## Computed maximum zone-centre phonon frequency without LO shift, Young's modulus and Poisson's ratio of crystals of two elements

For 12 crystals of two elements, the table gives maximum zone-centre phonon frequency without LO shift, Young's modulus and Poisson's ratio. The values come from MEAM calculations run in LAMMPS.

| crystal | structure | max. phonon at Γ, no LO shift (cm⁻¹) | Young's modulus (GPa) | Poisson's ratio |
|---|---|---|---|---|
| V4Pd5 | I4/mmm | 239.4 | 151 | 0.3717 |
| Fe7Ni2 | P-31m | 250.5 | 139 | 0.3671 |
| FeCo8 | I4/mmm | 273.4 | 221 | 0.3177 |
| Fe4Ni | I4/mmm | 276.1 | 177 | 0.3268 |
| NiCu | P4/mmm | 276.2 | 187 | 0.3114 |
| Ni3Pd | Pmmm | 284.7 | 200 | 0.3223 |
| TiV | R-3m | 285.4 | 70 | 0.3935 |
| Co7Ni | Pmm2 | 294.5 | 232 | 0.3087 |
| Co5Pd3 | P-6m2 | 294.6 | 200 | 0.3392 |
| CoNi2 | C2/m | 305.0 | 242 | 0.3060 |
| Co3Pd2 | C2/m | 308.6 | 330 | 0.3026 |
| SiC | zinc blende | 1140.0 | 331 | 0.2606 |

On the whole, Poisson's ratio runs against Young's modulus: where the Young's modulus is higher, the Poisson's ratio tends to be lower. Ni3Pd and NiCu go against this: Ni3Pd has the higher Young's modulus of the two (200 GPa against 187 GPa), yet its Poisson's ratio is higher, 0.3223 against 0.3114.